We look at 10 crystals that contain nickel in this table. The formation energies were calculated with PBE+U, using VASP. The mean atomic mass is not a calculated result. It follows from the formula.

```
crystal               formation energy (eV/atom)  mean atomic mass (u)
Cs2Ni4O7 (P-31m)                           -0.94                    47
Ni7PbO12 (R-3)                             -0.96                    41
Nd3Eu2Ni2 (C2/c)                           -0.13                   122
La8V2Ni2O17 (C2)                           -3.25                    55
CsGaNiF6 (Imma)                            -2.84                    42
CsNiSnO4 (P2_1)                            -1.50                    53
Cs3Ni2F9 (P6_3/mmc)                        -2.48                    49
VNiMoO7 (P-1)                              -1.78                    32
CsK2Ni2F9 (P6_3/mmc)                       -2.44                    36
SrNi2S3O9 (P2_1)                           -1.80                    30
```

There is no clear link between the formation energy and the mean atomic mass here. The formation energy spans a range from -3.25 eV/atom for La8V2Ni2O17 to -0.13 eV/atom for Nd3Eu2Ni2.